### Crystals of space group I-4: elastic constant C11 and density

Listed: elastic constant C11 and density of 12 crystals of space group I-4. All values were calculated with PET-OMat-S in UPET.

| crystal | C11 (GPa) | density (g/cm³) |
|---|---|---|
| MgSi2GeP4 | 116 | 2.74 |
| LiMnAsO4 | 68 | 3.34 |
| LiNiAsO4 | 57 | 3.65 |
| MgSi2GeN4 | 256 | 3.72 |
| Si4GeC5 | 395 | 3.77 |
| TiSi4GeN8 | 322 | 3.87 |
| MgSi2GeAs4 | 86 | 3.88 |
| Sc2AlGaN4 | 212 | 3.92 |
| HfC5N8 | 136 | 4.56 |
| AlGa4As5 | 106 | 4.76 |
| ZnAg2SiTe4 | 57 | 5.54 |
| Ge5SnN8 | 231 | 5.73 |

No clear relation between the density and the elastic constant C11 is seen in this table. Averaged over the 4 crystals that contain arsenic, the elastic constant C11 is 79 GPa. Over the remaining crystals it is 216 GPa. A clear difference in the elastic constant C11 (256 GPa against 395 GPa) is found between MgSi2GeN4 and Si4GeC5, despite almost equal densities (3.72 g/cm³ against 3.77 g/cm³). With only one element changing down its group, the elastic constant C11 decreases throughout: MgSi2GeN4 256 GPa, MgSi2GeP4 116 GPa, MgSi2GeAs4 86 GPa.